This table brings together the maximum atomic spin moment and maximum gap near the Fermi level of 7 point defects in crystals that contain oxygen. The numbers come from calculations with r2SCAN0 in the unnamed plane-wave code. The crystal structures were relaxed beforehand with r2SCAN.

| crystal | crystal structure | defect | max. spin moment of an atom (μB) | max. gap near the Fermi level (eV) |
|---|---|---|---|---|
| AlGa3O6 | R3 | Al vacancy, cell of 39 atoms | 0.653 | 3.07 |
| ScGaCu2O4 | P-3m1 | Hg-doped, cell of 32 atoms | 0.127 | 2.21 |
| MgZnO2 | C2/m | Au-doped, cell of 24 atoms | 0.526 | 2.91 |
| Mg2ZnO3 | P-3m1 | Mg vacancy (site 1 of 3), cell of 47 atoms | 0.300 | 4.92 |
| CaWO4 | I4_1/a | Sc-doped, cell of 48 atoms | 0.213 | 4.81 |
| In2O3 | Pbcn | N-doped, cell of 40 atoms | 0.713 | 3.12 |
| MgZnGe2O6 | R3 | N-doped, cell of 40 atoms | 0.637 | 4.41 |

The maximum atomic spin moment does not follow the maximum gap near the Fermi level in any obvious way here. The largest maximum gap near the Fermi level belongs to the Mg vacancy in Mg2ZnO3 and the smallest maximum gap near the Fermi level to Hg-doped ScGaCu2O4, with 4.92 eV and 2.21 eV respectively.